The following table contains the density and volume per atom of 20 crystals that contain gold. None of the values are measured. They were obtained from calculations with PBE in VASP 6.6.1. The mean atomic mass needs no calculation, since it is determined by the formula of each crystal. With PBE, calculated volumes are usually a little larger than measured ones. The densities are correspondingly slightly too low. Calculations of this kind do not show whether all of these crystals can be made, and some of them exist only on paper.

```
crystal,structure,density (g/cm³),mean atomic mass (u),volume per atom (Å³)
Li4AuF5,R-3m,5.527,31.97,9.6
InAuH2O4,Pm,7.474,47.23,10.5
ScAuC2,P4/nmm,8.221,66.49,13.4
Ni5Au3,I4/mmm,13.499,110.55,13.6
Li2Au3F6,C2/m,7.339,65.34,14.8
Al6CoAu,P-6m2,5.432,52.22,16.0
LiAu,R-3m,10.577,101.95,16.0
AuPdSi2,Cmcm,9.096,89.89,16.4
AlAu2,I4/mmm,13.857,140.31,16.8
Nb6AuIr,P-4m2,11.214,118.33,17.5
MgTa2Au,Pmmm,13.448,145.79,18.0
In2AgAuPd2,P-6m2,11.330,124.55,18.3
V2CuAuSe4,P-6m2,7.262,84.79,19.4
BaAu2SnO4,P-3m1,7.467,89.25,19.8
NaAu,CsCl type,8.390,109.98,21.8
LaAlAu3Sn,P2/m,11.064,145.92,21.9
CuAu2Sn3,C2/m,10.091,135.60,22.3
PrCdAu,P6_3/mmc,10.231,150.10,24.4
Tl6AgAu,R-3m,11.300,191.39,28.1
CsAuBr3,C2/m,5.088,113.92,37.2
```

Of all the entries, Li4AuF5 shows the smallest volume per atom and CsAuBr3 the largest, with values of 9.6 Å³ and 37.2 Å³ respectively. A larger volume per atom usually goes together with a higher mean atomic mass in this table.

The comparison of NaAu with AlAu2 runs against this pattern. Although NaAu has a larger volume per atom (21.8 Å³ versus 16.8 Å³), its mean atomic mass of 109.98 u is lower than that of AlAu2 (140.31 u). Averaged over the 3 crystals that contain lithium, the volume per atom is 13.5 Å³. For the remaining crystals the mean is 19.7 Å³.